## Band gaps for a set of crystals of space group I-4m2 that contain oxygen

The table below lists the calculated band gaps of 10 crystals of space group I-4m2 that contain oxygen, obtained with SCAN in VASP. Structural relaxation was not part of these runs: it had been done before with PBEsol. Only the mean atomic mass was obtained without calculation, simply from the formula.

```
crystal	mean atomic mass (u)	band gap (eV)
Mg2Cd3O5	46.6	0.8
WSi2SnO8	40.6	0.0
ZrHfSi2O8	37.8	5.4
LaNbSi2O8	34.7	2.8
TiNbO4	34.1	0.0
MgZn2O3	33.8	1.9
Mg2Cu3O5	31.9	0.0
ZrNbSi2O8	30.7	0.0
TiVO4	27.1	0.0
SiO2	20.0	6.5
```

For LaNbSi2O8 the mean atomic mass is 34.7 u, for TiNbO4 it is 34.1 u, nearly equal. Their band gap, however, is 2.8 eV and 0.0 eV respectively. Comparing mean atomic mass with band gap row by row, no consistent pattern appears. Splitting the table helps. For the 5 crystals that contain silicon, the mean band gap is 2.9 eV, and for the remaining ones it is 0.5 eV.